Calculation of maximum atomic spin moment and volume per atom for crystals that contain cobalt

The maximum atomic spin moment and volume per atom of 8 crystals that contain cobalt were obtained from PBE calculations performed with VASP and are collected in the table.

| crystal | structure | max. spin moment of an atom (μB) | volume per atom (Å³) |
|---|---|---|---|
| MgCoC | P6_222 | 0.0 | 10.3 |
| Co2Cu | P-6m2 | 1.7 | 11.3 |
| Co3Te4 | Fd-3m | 0.0 | 21.0 |
| CoAg | Fdd2 | 1.8 | 14.5 |
| CoNi2Ru | Cc | 1.6 | 11.7 |
| Co3Cu2 | P-3m1 | 1.7 | 12.7 |
| CrGaCoRu | P-43m | 1.7 | 12.7 |
| Ti3Co2SiP2 | Cmcm | 0.0 | 13.1 |

The extremes of the volume per atom are given by Co3Te4 with 21.0 Å³ at the upper end and by MgCoC with 10.3 Å³ at the lower end. From the values obtained, no clear connection between the maximum atomic spin moment and the volume per atom is found. It is known that PBE usually gives slightly larger volumes than measured, which leads to slightly too low densities.